# Calculated density, formation energy and mean nearest-neighbour distance for crystals that contain carbon

Calculations with PBE in VASP give the density, formation energy and mean nearest-neighbour distance of the 7 crystals that contain carbon shown in the table. The mean atomic mass column is derived from the formula of each crystal, not calculated.

| crystal | density (g/cm³) | mean atomic mass (u) | formation energy (eV/atom) | mean nearest-neighbour distance (Å) |
|---|---|---|---|---|
| Mn3Co3C8 (R-3m) | 5.7 | 31 | 1.036 | 1.865 |
| GeSn2C (Pmm2) | 5.9 | 81 | 0.610 | 2.259 |
| VTlC2 (R3m) | 7.8 | 70 | 0.944 | 1.980 |
| GePbC14 (Imm2) | 5.7 | 28 | 1.157 | 1.598 |
| Ta2WMo3C6 (Cm) | 11.6 | 75 | −0.130 | 2.158 |
| ZrMoC2 (R-3m) | 7.6 | 53 | −0.474 | 2.238 |
| Ta2NbCN2 (Ima2) | 11.6 | 82 | −0.910 | 2.102 |

As a rule, though not without exception, a crystal with a higher density has a lower formation energy. An exception: VTlC2 has a higher density than GeSn2C (7.8 g/cm³ and 5.9 g/cm³), but the formation energy of VTlC2, 0.944 eV/atom, is higher than that of GeSn2C, 0.610 eV/atom. The highest formation energy in the table belongs to GePbC14, with 1.157 eV/atom. The lowest belongs to Ta2NbCN2, with −0.910 eV/atom.